**Computed maximum gap near the Fermi level, maximum shift of a host atom and defect formation energy of selected point defects in crystals that contain carbon**

The maximum gap near the Fermi level, maximum shift of a host atom and defect formation energy given here for 8 point defects in crystals that contain carbon are calculated values (r2SCAN, VASP).

```
crystal   crystal structure                                     defect  max. gap near the Fermi level (eV)  max. shift of a host atom (Å)  defect formation energy (eV)
Si5Ge2C                 I-4         Ge-on-C antisite, cell of 32 atoms                                0.21                          0.342                           0.7
SiGe2C3                  Cm           H interstitial, cell of 37 atoms                                0.53                          0.098                           2.1
Si4SnC5                  Cm  C vacancy (site 3 of 5), cell of 29 atoms                                0.99                          0.200                           2.1
Ti2Si3C5               P3m1  C vacancy (site 2 of 5), cell of 29 atoms                                1.04                          0.201                           3.1
SiC                wurtzite         C-on-Si antisite, cell of 36 atoms                                2.57                          0.193                           3.2
C                   diamond           H interstitial, cell of 55 atoms                                0.72                          0.345                           5.2
SiSnC2                P-4m2               Si vacancy, cell of 31 atoms                                0.47                          0.418                           7.3
Y3C2I                 P-3m1  Y vacancy (6-fold site), cell of 23 atoms                                0.38                          0.127                           7.7
```

Sorting the crystals by maximum gap near the Fermi level does not produce any clear ordering in maximum shift of a host atom.

The pure elements serve as the reference for exchanged atoms, and all defects are neutral.